Mean nearest-neighbour distance and surface energy of films with (001) faces

The table below lists the mean nearest-neighbour distance and surface energy of 12 films with (001) faces, and every value in it was calculated with rigid-ion Morse in LAMMPS.

| crystal | crystal structure | film | mean nearest-neighbour distance (Å) | surface energy (J/m²) |
|---|---|---|---|---|
| SiO2(001) | rutile | 4.0 Å | 1.587 | 2.76 |
| LiAlO2(001) | P4_12_12 | 9.4 Å | 1.746 | 2.00 |
| MgZr2O5(001) | Cmcm | 10.4 Å | 2.014 | 2.52 |
| Ba2MnO3(001) | C2/c | 12.7 Å | 2.256 | 0.88 |
| Al2Si2O7(001) | C2/c | 4.4 Å | 1.593 | 2.35 |
| MgGeO3(001) | Pnma | 7.4 Å | 1.870 | 1.87 |
| MgO(001) | rock salt | 12.5 Å | 2.116 | 1.11 |
| NiO(001) | rock salt | 8.4 Å | 2.088 | 1.11 |
| SnO2(001) | Fd-3m | 6.7 Å | 2.015 | 1.31 |
| ZrTiO4(001) | I4_1/a | 5.2 Å | 1.865 | 1.22 |
| TiO2(001) | P4_2/mnm | 8.9 Å | 1.852 | 2.10 |
| Al2O3(001) | C2/m | 16.3 Å | 1.723 | 2.47 |

There is a clear inverse trend between the surface energy and the mean nearest-neighbour distance. On the whole, the crystals with a higher surface energy show a smaller mean nearest-neighbour distance. We should not expect the rule to hold for every pair. For MgZr2O5(001) and LiAlO2(001), the surface energy values are 2.52 J/m² and 2.00 J/m², so MgZr2O5(001) has the higher one, but the mean nearest-neighbour distance values are 2.014 Å and 1.746 Å, and the mean nearest-neighbour distance of MgZr2O5(001) is larger. Reading down the column, we find that the mean nearest-neighbour distance is largest for Ba2MnO3(001), at 2.256 Å, and smallest for SiO2(001), at 1.587 Å.